Here are 10 films that contain lanthanum with their electron affinity, minimum direct gap and surface energy, calculated with PBEsol using the unnamed plane-wave code.

```json
[
  {"crystal": "KLaTi2O6(100)", "crystal structure": "I-42m", "film": "8.2 Å", "electron affinity (eV)": 3.800, "minimum direct gap (eV)": 2.341, "surface energy (J/m²)": 1.0},
  {"crystal": "La2SbTe3(100)", "crystal structure": "P4/nmm", "film": "8.8 Å", "electron affinity (eV)": 4.284, "minimum direct gap (eV)": 0.313, "surface energy (J/m²)": 0.7},
  {"crystal": "LaBiTe2O(110)", "crystal structure": "P4/nmm", "film": "8.5 Å", "electron affinity (eV)": 4.098, "minimum direct gap (eV)": 0.379, "surface energy (J/m²)": 0.5},
  {"crystal": "KLaHf2O6(100)", "crystal structure": "I-42m", "film": "11.4 Å", "electron affinity (eV)": 2.165, "minimum direct gap (eV)": 3.787, "surface energy (J/m²)": 1.2},
  {"crystal": "LaTaSi2O8(100)", "crystal structure": "I-4m2", "film": "6.9 Å", "electron affinity (eV)": 4.004, "minimum direct gap (eV)": 3.344, "surface energy (J/m²)": 0.5},
  {"crystal": "LaSbO4(010)", "crystal structure": "Pbcn", "film": "12.9 Å", "electron affinity (eV)": 2.561, "minimum direct gap (eV)": 2.764, "surface energy (J/m²)": 1.0},
  {"crystal": "LaSi(010)", "crystal structure": "Pnma", "film": "4.0 Å", "electron affinity (eV)": 2.409, "minimum direct gap (eV)": 0.376, "surface energy (J/m²)": 1.0},
  {"crystal": "LaAs2(001)", "crystal structure": "P2_1/c", "film": "10.2 Å", "electron affinity (eV)": 3.325, "minimum direct gap (eV)": 0.355, "surface energy (J/m²)": 1.0},
  {"crystal": "La2ScInO6(010)", "crystal structure": "P2_1/c", "film": "5.9 Å", "electron affinity (eV)": 2.605, "minimum direct gap (eV)": 2.846, "surface energy (J/m²)": 1.1},
  {"crystal": "LaNiBi(110)", "crystal structure": "half-Heusler", "film": "9.4 Å", "electron affinity (eV)": 3.017, "minimum direct gap (eV)": 0.388, "surface energy (J/m²)": 1.0}
]
```

La2SbTe3(100) has the largest electron affinity in the table, at 4.284 eV, and KLaHf2O6(100) the smallest, at 2.165 eV. Where the surface energy is higher, the electron affinity tends to be smaller. Against this, La2ScInO6(010) has a higher surface energy than LaSi(010) (1.1 J/m² against 1.0 J/m²), while its electron affinity is larger: 2.605 eV against 2.409 eV.